Band gaps of crystals that contain selenium

The following table summarizes the band gaps of 10 crystals that contain selenium, as calculated with VASP 6.6.1 at the r2SCAN level. The atomic positions and cell parameters had been optimized with r2SCAN+D3(BJ) before these calculations were performed. Unlike the other columns, the mean atomic mass is determined by the composition alone and was not calculated.

```
crystal      structure  band gap (eV)  mean atomic mass (u)
WMoSe2S2          P3m1           0.95                 83.64
Sn2Se3S           P3m1           0.93                 84.40
SnSe2             R-3m           0.57                 92.22
Zr2HfTiSe8        P2/m           0.30                 86.71
GeSnSe4          P-3m1           0.27                 84.54
ZrHf2TaSe8        P2/m           0.00                105.08
HfTaSe4          P-3m1           0.00                112.55
ZrTi2Te2Se4       C2/m           0.00                 84.23
ReWSe2S2          P3m1           0.00                 98.69
HfTiTe2Se2        P3m1           0.00                106.58
```

Crystals with a larger band gap tend to have a lower mean atomic mass. An exception is found for SnSe2 and ZrTi2Te2Se4. The band gap of SnSe2 is larger (0.57 eV against 0.00 eV), yet its mean atomic mass is higher (92.22 u against 84.23 u). For the 3 crystals that contain sulfur, the band gap averages 0.63 eV, against 0.16 eV for all other entries.